Computed density and volume per atom of crystals that contain palladium

The table lists the density and volume per atom of 10 crystals that contain palladium, calculated with EAM in LAMMPS. Values of the mean atomic mass were taken from the formula of each crystal rather than from the calculations.

```
crystal       structure  density (g/cm³)  mean atomic mass (u)  volume per atom (Å³)
FeCo3Ni3Pd2        P31m              9.5                    69                  12.1
Co2NiPd          P2_1/m              9.6                    71                  12.2
Co2NiPd            Cmmm              9.6                    71                  12.2
CoNiPd2          P4/mmm             10.4                    83                  13.2
CoPd3        Cu3Au type             11.2                    95                  14.0
PdPt2          P6_3/mmc             17.9                   166                  15.4
AgPd               Pmmn             11.3                   107                  15.8
Au5Pd3           I4/mmm             16.8                   163                  16.1
Au3Pd             Fm-3m             17.4                   174                  16.6
AgAu4Pd           P-6m2             16.4                   167                  16.9
```

The data showed a general tendency for the volume per atom to be larger where the mean atomic mass was higher. The comparison of PdPt2 with AgPd ran counter to this: a mean atomic mass of 166 u against 107 u came with a volume per atom of 15.4 Å³ against 15.8 Å³, so the volume per atom of PdPt2 was smaller. The volume per atom ranged from 12.1 Å³ for FeCo3Ni3Pd2 to 16.9 Å³ for AgAu4Pd. A mean volume per atom of 12.7 Å³ was found for the 5 crystals that contain cobalt, and one of 16.2 Å³ for the rest.